# Computed change in volume per atom and maximum gap near the Fermi level for a set of point defects in crystals that contain barium

Calculations with r2SCAN in VASP gave the change in volume per atom and maximum gap near the Fermi level of 15 point defects in crystals that contain barium, which the table reports.

| crystal | crystal structure | defect | change in volume (%) | max. gap near the Fermi level (eV) |
|---|---|---|---|---|
| Ba3Zr2O7 | I4/mmm | 14.3% Cl | 9.43 | 3.27 |
| Ba2SnO4 | Pbam | Ga-doped, cell of 28 atoms | 6.51 | 2.71 |
| Ba2SrSn3O9 | P-3m1 | Cl-doped, cell of 30 atoms | 6.18 | 0.93 |
| BaTe2 | I4/mcm | 25% Cs | 4.18 | 0.74 |
| BaCu2S2 | I4/mmm | Cs-doped, cell of 25 atoms | 2.02 | 1.03 |
| BaBr2 | Pnma | I-doped, cell of 24 atoms | 1.31 | 4.54 |
| Ba5Ta4O15 | P-3m1 | Cs-doped, cell of 24 atoms | 0.98 | 3.42 |
| BaWO4 | I4_1/a | N-doped, cell of 24 atoms | 0.72 | 2.94 |
| BaBrF | P4/nmm | Se-doped, cell of 24 atoms | 0.50 | 3.60 |
| BaZrO3 | cubic perovskite | Ca-doped, cell of 35 atoms | −0.66 | 3.77 |
| BaYAgTe3 | Cmcm | Sr-doped, cell of 36 atoms | −0.76 | 1.10 |
| BaScGeH | P-6m2 | Sr-doped, cell of 32 atoms | −1.08 | 0.20 |
| BaSnS2 | P2_1/c | La-doped, cell of 32 atoms | −1.89 | 1.57 |
| BaH2 | Pnma | La-doped, cell of 24 atoms | −4.00 | 3.10 |
| Ba2H3NO6 | P-62m | La-doped, cell of 24 atoms | −6.74 | 3.25 |

Within this table, knowing the maximum gap near the Fermi level of a crystal does not indicate its change in volume per atom. Averaged over the 3 crystals that contain hydrogen, the change in volume per atom is −3.94 %. For the remaining crystals it is 2.38 %.